We calculated the density, lattice parameter a and lattice parameter b of 6 crystals of space group Cm that contain antimony. The method was LDA, and the runs were done in the unnamed code. One column is different. The mean atomic mass comes from the formula, not from the calculations.

```
crystal       density (g/cm³)   a (Å)   b (Å)  mean atomic mass (u)
GaAlSb2                 5.035  22.248  4.2861                    85
AlGa2InSb3As            5.408  14.221  4.2699                    90
Al3Ga3Sb5As             4.971  22.055  4.2555                    81
Al2Ga3BSb5As            5.285  21.484  4.1298                    80
AlGa3B2Sb5As            5.610  20.923  4.0125                    78
Ga3B3Sb5As              5.979  20.270  3.9089                    77
```

Put the mean atomic mass next to the lattice parameter b. Where the mean atomic mass is higher, the lattice parameter b is mostly larger as well. Compare AlGa2InSb3As with GaAlSb2. The mean atomic mass is 90 u for AlGa2InSb3As and 85 u for GaAlSb2. The lattice parameter b is 4.2699 Å for AlGa2InSb3As and 4.2861 Å for GaAlSb2. So here the trend breaks, since the lattice parameter b of AlGa2InSb3As is smaller.